**Calculated formation energy, band gap, lattice parameter c and density of crystals of space group R-3m that contain sulfur**

Each row holds one of 8 crystals of space group R-3m that contain sulfur. The columns give the formation energy, band gap, lattice parameter c and density, calculated with TPSS in VASP.

| crystal | formation energy (eV/atom) | band gap (eV) | c (Å) | density (g/cm³) |
|---|---|---|---|---|
| KYS2 | −1.990 | 2.48 | 22.1312 | 3.05 |
| KBiS2 | −0.849 | 1.55 | 22.4024 | 4.67 |
| KSbS2 | −0.717 | 1.03 | 22.3148 | 3.52 |
| CdPbS2 | −0.551 | 1.04 | 19.8003 | 6.79 |
| Cd2SeS | −0.520 | 0.00 | 19.4186 | 6.36 |
| RbIrS2 | −0.329 | 0.00 | 25.2450 | 5.59 |
| CsIrS2 | −0.294 | 0.00 | 25.8513 | 6.15 |
| Ni2SeS | −0.151 | 0.00 | 16.6199 | 6.71 |

The largest value of the formation energy is −0.151 eV/atom, for Ni2SeS. The smallest is −1.990 eV/atom, for KYS2. As a rule, a higher formation energy comes with a smaller band gap. The trend is clear but not strict. CdPbS2 and KSbS2 go against this tendency. CdPbS2 has the higher formation energy of the two (−0.551 eV/atom against −0.717 eV/atom). Yet its band gap is larger (1.04 eV against 1.03 eV). Among the crystals, 3 contain potassium. Their mean formation energy is −1.185 eV/atom, against −0.369 eV/atom for the rest.